Tabulated band gap and formation energy of crystals of space group Amm2

For 9 crystals of space group Amm2, the band gap and formation energy were calculated with r2SCAN in VASP 6.6.1. The values are collected in the following table. Unlike the other columns, the mean atomic mass is obtained from the formula rather than from the calculations.

| crystal | band gap (eV) | formation energy (eV/atom) | mean atomic mass (u) |
|---|---|---|---|
| Ca5ZnO6 | 2.48 | -2.84 | 30.1 |
| NbWSi2Ge2 | 0.00 | -0.20 | 79.7 |
| Sc5ZrVTe2 | 0.00 | -0.63 | 69.1 |
| ZrWSi2Ge2 | 0.00 | -0.15 | 79.4 |
| BaCaZr2O6 | 3.89 | -3.57 | 45.6 |
| ScInN2 | 1.19 | -1.04 | 46.9 |
| Sc6Al3GaN10 | 0.73 | -1.66 | 28.0 |
| Si5GeSn2 | 0.28 | 0.10 | 56.3 |
| Hf3Nb5C5N3 | 0.00 | -1.16 | 68.9 |

In general, a larger band gap goes with a lower mean atomic mass, although the trend is not strict. The comparison of BaCaZr2O6 with Sc6Al3GaN10 departs from the trend: the band gap is 3.89 eV for BaCaZr2O6 and 0.73 eV for Sc6Al3GaN10, but the mean atomic mass is 45.6 u and 28.0 u, so BaCaZr2O6 has the higher value. Averaged over the 3 crystals that contain germanium, the band gap is 0.09 eV. For the remaining crystals the mean is 1.38 eV.